### Gap between filled and empty levels and maximum atomic spin moment in point defects in crystals that contain hydrogen

For 13 point defects in crystals that contain hydrogen, the table gives the gap between filled and empty levels and maximum atomic spin moment as calculated with PBE in GPAW. PBEsol supplies the relaxed structures on which these calculations rest.

```
crystal,crystal structure,defect,gap between filled and empty levels (eV),max. spin moment of an atom (μB)
Mg2OsH6,Fm-3m,"Na-doped, cell of 36 atoms",0.000,0.204
Ca2AsH,P4/mmm,"H vacancy, cell of 31 atoms",0.000,0.028
SrLiTiH6,F-43m,"V-doped, cell of 36 atoms",0.000,1.953
LuH3O3,P6_3,"Zr-doped, cell of 28 atoms",0.000,0.037
LiHS,Pmc2_1,25% Mn,0.065,3.567
NaHO,P2_1/m,"H vacancy, cell of 23 atoms",0.281,0.458
CaH12I2O6,P321,"Se-doped, cell of 42 atoms",0.324,0.318
NaH,rock salt,"H vacancy, cell of 31 atoms",0.353,0.020
KMgH3,cubic perovskite,"H vacancy, cell of 39 atoms",0.396,0.034
NaAl3H6Se2O14,R-3m,"H vacancy, cell of 25 atoms",0.637,0.433
CsHF2,I4/mcm,"Cu interstitial, cell of 33 atoms",0.982,0.519
Cs2LiGaH4F2,C2/m,"Ti-doped, cell of 40 atoms",1.067,0.687
PH4F,P6_3mc,"H vacancy (next to 1 F), cell of 35 atoms",1.097,0.350
```

In this table, the gap between filled and empty levels and the maximum atomic spin moment show no clear relation. Splitting the table, we find a mean gap between filled and empty levels of 1.049 eV among the 3 crystals that contain fluorine and 0.206 eV among the remaining ones.